**Calculated maximum shift of a host atom and outward shift of the neighbours for point defects in crystals that contain platinum**

Listed below are 8 point defects in crystals that contain platinum with their maximum shift of a host atom and outward shift of the neighbours. All values were calculated with MACE-MPA-0 in MACE.

```
crystal	crystal structure	defect	max. shift of a host atom (Å)	mean outward shift of neighbours (Å)
HfPtSi2	Pmn2_1	Hf-on-Pt antisite, cell of 32 atoms	0.70	0.069
Pt2Si3	P6_3/mmc	Pt vacancy, cell of 39 atoms	0.55	-0.112
CaScPt4	F-43m	Sc-on-Pt antisite, cell of 24 atoms	0.29	-0.069
PtSb	NiAs type	Pt vacancy, cell of 31 atoms	0.17	-0.056
Ta8Pt	I4/mmm	Pt-on-Ta antisite (8-fold site), cell of 27 atoms	0.17	0.033
AlPt	P2_13	Al-on-Pt antisite, cell of 32 atoms	0.13	0.104
MnPt8	I4/mmm	Mn-on-Pt antisite (next to 1 Mn and 11 Pt), cell of 27 atoms	0.08	-0.031
Pt3Te5Se	R3	Se-on-Te antisite (site 1 of 3), cell of 36 atoms	0.05	-0.036
```

Of all crystals listed, the Hf-on-Pt antisite in HfPtSi2 has the largest maximum shift of a host atom, at 0.70 Å, and the Se-on-Te antisite in Pt3Te5Se the smallest, at 0.05 Å. No clear tendency is found when the maximum shift of a host atom is compared with the outward shift of the neighbours in this set.